# Calculated density and volume per atom of crystals that contain lead

The table lists the density and volume per atom of 12 crystals that contain lead, calculated with PBE in VASP 6.6.1. Mean atomic mass is determined by the formula and was not computed.

| crystal | structure | mean atomic mass (u) | density (g/cm³) | volume per atom (Å³) |
|---|---|---|---|---|
| PbS | rock salt | 119.63 | 7.3 | 27.15 |
| Si2Pb3C3 | P3m1 | 89.23 | 7.7 | 19.24 |
| CdCuPb2O4 | P4/mmm | 81.79 | 7.9 | 17.24 |
| Pb4Bi2O9 | P-3m1 | 92.72 | 9.1 | 16.90 |
| SrZr2PbO6 | P4/mmm | 57.33 | 6.5 | 14.61 |
| ZnPb2TeSe2 | Immm | 127.55 | 7.6 | 27.86 |
| SiGe7Pb4 | P3m1 | 113.77 | 6.4 | 29.59 |
| MgPb2TeSe2 | Immm | 120.71 | 7.0 | 28.70 |
| SnPb5Se6 | P2/m | 135.71 | 7.6 | 29.69 |
| HfPbSbN | P3m1 | 130.36 | 9.1 | 23.90 |
| ZnPb2Se3 | P-3m1 | 119.45 | 7.6 | 26.19 |
| PbS | P6_3/mmc | 119.63 | 6.0 | 33.00 |

Crystals with a higher mean atomic mass tend to have a larger volume per atom. For HfPbSbN and SiGe7Pb4 the trend does not hold: HfPbSbN has the higher mean atomic mass (130.36 u, 113.77 u for SiGe7Pb4), and its volume per atom of 23.90 Å³ is smaller than the 29.59 Å³ of SiGe7Pb4. A second exception is ZnPb2TeSe2 against PbS (P6_3/mmc): the mean atomic mass of ZnPb2TeSe2 is higher (127.55 u against 119.63 u), yet its volume per atom is smaller (27.86 Å³ against 33.00 Å³).